Here are 18 point defects in crystals that contain nickel with their defect formation energy, outward shift of the neighbours and density of states near the Fermi level. The values come from PBEsol calculations run in the unnamed code.

```
crystal	crystal structure	defect	defect formation energy (eV)	mean outward shift of neighbours (Å)	DOS within 0.4 eV of the Fermi level (states/eV per atom)
Co2NiSi6	I4/mmm	Co vacancy, cell of 35 atoms	2.755	-0.053	0.222
CoNiSi4	P4/mmm	Ni vacancy, cell of 23 atoms	2.732	-0.059	0.239
CoNiIrSi6	Imm2	Co-on-Ir antisite, cell of 36 atoms	0.030	-0.111	0.259
Ni3IrSi4	Pm	Ir-on-Ni antisite (site 2 of 3), cell of 32 atoms	-0.287	0.039	0.277
Al10Ni3Rh2	P4/mmm	Ni-on-Al antisite (next to 6 Al and 4 Ni), cell of 30 atoms	0.458	-0.016	0.449
NiSb2	Pnnm	Sb vacancy, cell of 23 atoms	1.724	0.057	0.468
CaAl2Ni3	P6/mmm	Ni vacancy, cell of 35 atoms	1.593	0.033	0.471
FeNiB2	I-4m2	Fe vacancy, cell of 31 atoms	1.877	-0.001	0.491
La2CdNiSb4	P-4m2	Ni-on-Sb antisite (site 2 of 3), cell of 32 atoms	1.643	-0.146	0.527
Al5Co2Ni3	Cmmm	Ni-on-Al antisite (next to 6 Co and 2 Ni), cell of 40 atoms	1.454	-0.002	0.561
Ni2SbAs	P-6m2	Sb vacancy, cell of 31 atoms	2.133	0.003	0.582
Ti2NiPtSi2	Pmn2_1	Pt vacancy, cell of 23 atoms	3.005	-0.066	0.587
LiAlNi4Se8	F-43m	Se-on-Ni antisite, cell of 28 atoms	1.538	0.211	0.601
NbNiSi	half-Heusler	Ni-on-Nb antisite, cell of 24 atoms	0.039	0.065	0.616
ScNi2	cubic Laves	Sc-on-Ni antisite, cell of 24 atoms	3.046	0.034	0.772
AlCoNiCu	I-4m2	Co-on-Al antisite, cell of 32 atoms	1.220	-0.032	1.069
TaNi5	F-43m	Ni-on-Ta antisite, cell of 24 atoms	1.836	0.004	1.263
CoNi9Pd2	P4/mmm	Pd vacancy, cell of 47 atoms	1.742	-0.071	1.431
```

The highest density of states near the Fermi level here belongs to the Pd vacancy in CoNi9Pd2, at 1.431 states/eV per atom. The lowest density of states near the Fermi level belongs to the Co vacancy in Co2NiSi6, at 0.222 states/eV per atom. There's no clear trend linking the density of states near the Fermi level to the outward shift of the neighbours among these crystals. Taking the 6 crystals that contain silicon as one group, their mean density of states near the Fermi level is 0.367 states/eV per atom, while the other crystals average 0.724 states/eV per atom.